Below are distance to the site's neighbours, change in volume per atom and gap between filled and empty levels of 6 rhodium-doped crystals that contain oxygen. We calculated them with VASP at the PBEsol level.

```
crystal	crystal structure	defect	mean distance to neighbours (Å)	change in volume (%)	gap between filled and empty levels (eV)
Si2N2O	Cmc2_1	Rh-doped, cell of 30 atoms	1.926	1.784	0.523
HfO2	P4_2/nmc	Rh-doped, cell of 24 atoms	1.974	0.236	0.568
Sr4PtO6	R-3c	Rh-doped, cell of 44 atoms	2.044	-0.320	0.000
InGaZnO4	R3m	Rh-doped, cell of 28 atoms	2.060	-1.964	0.458
NiO	R-3m	Rh-doped, cell of 28 atoms	2.088	1.669	0.000
ZnO	wurtzite	Rh-doped, cell of 36 atoms	2.112	1.188	0.000
```

On the whole, the distance to the site's neighbours is smaller in crystals whose gap between filled and empty levels is larger. Compare Rh-doped HfO2 (gap between filled and empty levels 0.568 eV, distance to the site's neighbours 1.974 Å) with Rh-doped Si2N2O (gap between filled and empty levels 0.523 eV, distance to the site's neighbours 1.926 Å). Here the crystal with the larger gap between filled and empty levels has the larger distance to the site's neighbours.